Here we compare 16 films with (11-20) faces. For each, the table gives the work function and density of states near the Fermi level. These were calculated with PW91, using SIESTA 5.4.2. The geometries come from an earlier relaxation with PBEsol.

```
crystal,crystal structure,film,work function (eV),DOS within 0.2 eV of the Fermi level (states/eV per atom)
PtTeSe(11-20),P3m1,5.9 Å,5.1,0.31
ZrHfC2(11-20),P-6m2,8.3 Å,2.9,0.38
MnPdTe2(11-20),P-3m1,8.3 Å,4.6,0.47
WN(11-20),WC type,8.5 Å,4.2,0.49
TaN(11-20),WC type,8.8 Å,4.1,0.50
NbN(11-20),WC type,7.3 Å,3.7,0.54
TaNbN(11-20),P3m1,7.7 Å,3.1,0.61
CoPtO2(11-20),R-3m,5.6 Å,4.8,0.64
ZrV2CN2(11-20),P3m1,4.5 Å,3.4,0.65
Ni2Ge(11-20),P6_3/mmc,7.9 Å,4.8,0.68
FeMo2(11-20),CdI2 type,6.5 Å,4.4,0.97
IrMo(11-20),WC type,9.6 Å,4.2,0.97
ZrTiC(11-20),R3m,4.8 Å,2.6,1.04
ZrTi2C(11-20),P6_3/mmc,4.5 Å,2.8,1.07
HfTi2(11-20),P-6m2,11.6 Å,3.8,1.43
IrRu(11-20),WC type,8.1 Å,4.5,1.52
```

Compare the work function with the density of states near the Fermi level. No clear pattern connects the two in this table. IrRu(11-20) has the highest density of states near the Fermi level here, 1.52 states/eV per atom. PtTeSe(11-20) has the lowest, 0.31 states/eV per atom.